Below are band gap and ionisation energy for 6 sheets that contain magnesium. Every value is a calculated result. The calculations used LDA and were run in CP2K.

```
crystal           form  band gap (eV)  ionisation energy (eV)
MgSnO2    single layer            2.0                    5.49
MgAl2H8       2 layers            4.2                    7.50
MgZnCl4   single layer            4.7                    8.13
MgCdCl4       2 layers            4.0                    8.20
Mg2ZnCl6  single layer            5.2                    8.36
MgCl2         3 layers            5.2                    8.46
```

Crystals with a larger band gap mostly have a higher ionisation energy as well. MgAl2H8 and MgCdCl4 are an example of an exception. Although the band gap of MgAl2H8 is larger, at 4.2 eV against 4.0 eV, its ionisation energy is lower, at 7.50 eV against 8.20 eV. Of all crystals in the table, MgCl2 has the highest ionisation energy, with 8.46 eV. MgSnO2 has the lowest, with 5.49 eV.